**Log entry, crystals that contain lead: effective hole mass and effective electron mass**

What follows are 11 crystals that contain lead with their effective hole mass and effective electron mass. Every value comes from our own GLLB-SC calculations in GPAW. The crystal structures were relaxed beforehand with PBEsol, not with the method used for these values.

\begin{tabular}{lrrr}
\hline
crystal & structure & hole mass (mₑ) & electron mass (mₑ) \\
\hline
PbTe & rock salt & 0.121 & 0.155 \\
Pb2SeS & Fd-3m & 0.141 & 0.159 \\
CdPbSe2 & R-3m & 0.464 & 0.209 \\
HgPbSeS & P3m1 & 0.587 & 0.231 \\
CsPbBr3 & cubic perovskite & 0.179 & 0.237 \\
Ba2ZrPbO6 & P4/mmm & 0.618 & 0.267 \\
Pb2SeS & P-3m1 & 0.316 & 0.293 \\
Si3PbC4 & Amm2 & 0.398 & 0.316 \\
CdGePbSe4 & I-4 & 0.738 & 0.792 \\
BaTi2PbO6 & Pmm2 & 0.742 & 0.935 \\
WMoPb2O8 & I-4 & 1.448 & 1.626 \\
\hline
\end{tabular}

Of all the entries, WMoPb2O8 has the largest effective hole mass, at 1.448 mₑ, and PbTe has the smallest, at 0.121 mₑ. On the whole, the effective hole mass goes up as the effective electron mass goes up. Expect some exceptions. For Pb2SeS (P-3m1) and HgPbSeS the rule breaks down. The effective electron mass is 0.293 mₑ for Pb2SeS (P-3m1) and 0.231 mₑ for HgPbSeS, while the effective hole mass is 0.316 mₑ for Pb2SeS (P-3m1) and 0.587 mₑ for HgPbSeS, so the effective hole mass of Pb2SeS (P-3m1) is smaller. CsPbBr3 and CdPbSe2 are another exception: CsPbBr3 has the larger effective electron mass (0.237 mₑ against 0.209 mₑ), yet its effective hole mass is smaller (0.179 mₑ against 0.464 mₑ). Averaged over the 3 crystals that contain oxygen, the effective hole mass is 0.936 mₑ, compared with 0.368 mₑ for the remaining ones.

Calculations of this kind do not tell us whether all of these crystals can be made, and some of them exist only on paper.